**The transverse speed of sound, formation energy and shear modulus of crystals of space group P-1**

The following table holds results for 19 crystals of space group P-1, namely their transverse speed of sound, formation energy and shear modulus. These were computed with MACE-MPA-0 in MACE 0.3.16.

```json
[
  {"crystal": "Hf2SiSnO8", "transverse speed of sound (km/s)": 3.3, "formation energy (eV/atom)": -2.84, "shear modulus (GPa)": 93.22},
  {"crystal": "ZrTiSiSnO8", "transverse speed of sound (km/s)": 4.5, "formation energy (eV/atom)": -2.70, "shear modulus (GPa)": 106.35},
  {"crystal": "HfSiGe2O8", "transverse speed of sound (km/s)": 4.4, "formation energy (eV/atom)": -2.44, "shear modulus (GPa)": 128.10},
  {"crystal": "HfSiGeSnO8", "transverse speed of sound (km/s)": 4.1, "formation energy (eV/atom)": -2.42, "shear modulus (GPa)": 115.44},
  {"crystal": "Sr5Sb3O12", "transverse speed of sound (km/s)": 3.2, "formation energy (eV/atom)": -2.39, "shear modulus (GPa)": 57.08},
  {"crystal": "Si2GeSnO8", "transverse speed of sound (km/s)": 5.2, "formation energy (eV/atom)": -2.22, "shear modulus (GPa)": 145.61},
  {"crystal": "Ca3CdC4O12", "transverse speed of sound (km/s)": 3.1, "formation energy (eV/atom)": -2.21, "shear modulus (GPa)": 29.87},
  {"crystal": "Ba2ZrHfAg4O8", "transverse speed of sound (km/s)": 2.1, "formation energy (eV/atom)": -2.11, "shear modulus (GPa)": 26.83},
  {"crystal": "Li4GeO4", "transverse speed of sound (km/s)": 3.9, "formation energy (eV/atom)": -2.09, "shear modulus (GPa)": 44.36},
  {"crystal": "SiGe2SnO8", "transverse speed of sound (km/s)": 4.7, "formation energy (eV/atom)": -1.98, "shear modulus (GPa)": 128.69},
  {"crystal": "BaSrCu2O4", "transverse speed of sound (km/s)": 2.6, "formation energy (eV/atom)": -1.80, "shear modulus (GPa)": 37.95},
  {"crystal": "Rb4GeO4", "transverse speed of sound (km/s)": 1.5, "formation energy (eV/atom)": -1.71, "shear modulus (GPa)": 8.97},
  {"crystal": "Sc8GaInN10", "transverse speed of sound (km/s)": 5.1, "formation energy (eV/atom)": -1.52, "shear modulus (GPa)": 129.89},
  {"crystal": "Y2Sc4AlInN8", "transverse speed of sound (km/s)": 4.7, "formation energy (eV/atom)": -1.43, "shear modulus (GPa)": 117.31},
  {"crystal": "NaLiCu2O4", "transverse speed of sound (km/s)": 3.0, "formation energy (eV/atom)": -1.16, "shear modulus (GPa)": 36.05},
  {"crystal": "NaLiAg8Cl10", "transverse speed of sound (km/s)": 1.1, "formation energy (eV/atom)": -0.80, "shear modulus (GPa)": 5.93},
  {"crystal": "Pb8Te6SeS", "transverse speed of sound (km/s)": 1.6, "formation energy (eV/atom)": -0.45, "shear modulus (GPa)": 21.07},
  {"crystal": "ZrTa8Nb", "transverse speed of sound (km/s)": 1.3, "formation energy (eV/atom)": 0.05, "shear modulus (GPa)": 24.12},
  {"crystal": "ZnAl3In", "transverse speed of sound (km/s)": 1.6, "formation energy (eV/atom)": 0.11, "shear modulus (GPa)": 12.54}
]
```

At 5.2 km/s, the transverse speed of sound of Si2GeSnO8 is the highest in this set, while NaLiAg8Cl10 has the lowest transverse speed of sound, 1.1 km/s. As a general tendency, the shear modulus and the transverse speed of sound rise together: crystals whose shear modulus is higher usually have a higher transverse speed of sound.

This does not hold for BaSrCu2O4 and Ca3CdC4O12. Although BaSrCu2O4 has the higher shear modulus of the two (37.95 GPa against 29.87 GPa), its transverse speed of sound is lower, at 2.6 km/s against 3.1 km/s. Another case that does not follow the tendency is ZrTa8Nb compared with ZnAl3In. With 24.12 GPa, ZrTa8Nb has the higher shear modulus of the two, against 12.54 GPa for ZnAl3In, but its transverse speed of sound of 1.3 km/s is lower than the 1.6 km/s found for ZnAl3In. The 6 crystals that contain silicon have a mean transverse speed of sound of 4.4 km/s, against 2.7 km/s for the rest.